## The band gap and mean nearest-neighbour distance of selected crystals of space group I-4, as calculated

What follows is a table of band gap and mean nearest-neighbour distance for 12 crystals of space group I-4, computed with the unnamed code at the PBEsol level. The mean atomic mass listed here follows from the formula and is therefore independent of the calculations.

```
crystal      band gap (eV)  mean nearest-neighbour distance (Å)  mean atomic mass (u)
MgCdPb2N4            0.000                                2.140                    76
ZnAu2SnSe4           0.000                                2.502                   112
TiSiGe2N4            0.000                                1.912                    35
SrCaZrRuO6           0.000                                2.088                    42
MgCuAgSiSe4          0.660                                2.386                    67
LaLuNb2S8            0.867                                2.381                    63
AlGaCu2S4            1.226                                2.273                    44
HfSnS4               1.432                                2.393                    71
ZrHf5N8              1.652                                2.043                    78
Zr2GeSnO8            3.499                                1.928                    42
ScSbO4               3.673                                1.882                    38
ZrHf2SiO8            4.215                                1.882                    50
```

The mean nearest-neighbour distances and mean atomic masses in the table broadly rise together, so that a crystal with a larger mean nearest-neighbour distance usually also has a higher mean atomic mass. Set against ZrHf5N8, LaLuNb2S8 breaks the pattern: with 2.381 Å its mean nearest-neighbour distance is larger than the 2.043 Å of ZrHf5N8, but with 63 u its mean atomic mass is lower than the 78 u of ZrHf5N8. Measured band gaps are usually larger than those calculated with PBEsol.